We calculated the Young's modulus, bulk modulus and maximum zone-centre phonon frequency without LO shift of 12 crystals of space group Cm with MACE-MPA-0 in MACE. The results are collected in the table. Whether every crystal listed here can be synthesized is not established by these calculations. Some are known only as hypothetical structures.

| crystal | Young's modulus (GPa) | bulk modulus (GPa) | max. phonon at Γ, no LO shift (cm⁻¹) |
|---|---|---|---|
| In3AuSn | 21.4 | 38 | 114 |
| Sr2Pb2As3Cl3 | 24.2 | 23 | 197 |
| Ga3Sn | 33.5 | 42 | 185 |
| ZnCdHgTe3 | 39.6 | 37 | 159 |
| Mg2ZnCdS4 | 53.7 | 57 | 333 |
| Si3Ge3Sn2 | 76.5 | 65 | 384 |
| Al3In2As4P | 77.0 | 70 | 404 |
| Al3B3Bi2SbAs3 | 78.3 | 68 | 380 |
| VMn2BiO7 | 81.3 | 93 | 750 |
| Ti4SiGe3 | 121.7 | 106 | 318 |
| B6Sb5As | 142.1 | 118 | 487 |
| Y2Al3GaN6 | 152.6 | 145 | 714 |

The highest Young's modulus belongs to Y2Al3GaN6 (152.6 GPa). The lowest belongs to In3AuSn (21.4 GPa). The Young's modulus and the bulk modulus tend to rise together: a higher Young's modulus usually comes with a higher bulk modulus. Sr2Pb2As3Cl3 does not follow this tendency: its Young's modulus is higher than that of In3AuSn (24.2 GPa compared with 21.4 GPa), yet its bulk modulus is lower (23 GPa compared with 38 GPa). The mean Young's modulus is 43.8 GPa for the 3 crystals that contain tin and 85.6 GPa for all others.